### Xenon interstitials: calculated gap between filled and empty levels and maximum shift of a host atom

The gap between filled and empty levels and maximum shift of a host atom given here for 11 xenon interstitials are results of PBEsol calculations run in VASP.

| crystal | crystal structure | defect | gap between filled and empty levels (eV) | max. shift of a host atom (Å) |
|---|---|---|---|---|
| LiCl | Immm | Xe interstitial, −2% biaxial strain in the (110) plane, cell of 33 atoms | 4.91 | 2.2 |
| Na4Br3Cl | P4/mmm | Xe interstitial, +1% biaxial strain in the (001) plane, cell of 33 atoms | 3.62 | 2.1 |
| HfTi3O8 | C222 | Xe interstitial, cell of 37 atoms | 2.37 | 1.5 |
| NaYbS2 | R-3m | Xe interstitial, cell of 29 atoms | 1.87 | 2.2 |
| HfWO5 | C2/m | Xe interstitial, cell of 29 atoms | 1.46 | 0.4 |
| Si3Sn3N8 | Pm | Xe interstitial, cell of 29 atoms | 1.33 | 0.5 |
| Zn2BeCd3S6 | P3m1 | Xe interstitial, cell of 37 atoms | 1.00 | 2.2 |
| AlGa4P5 | R3m | Xe interstitial, cell of 41 atoms | 0.34 | 1.6 |
| Zn2Cd2SeS3 | P3m1 | Xe interstitial, cell of 33 atoms | 0.07 | 1.6 |
| Si13Ge | R3m | Xe interstitial, cell of 43 atoms | 0.00 | 1.6 |
| NaCuSe | P4/nmm | Xe interstitial, cell of 25 atoms | 0.00 | 2.4 |

The table shows no clear relation between the gap between filled and empty levels and the maximum shift of a host atom.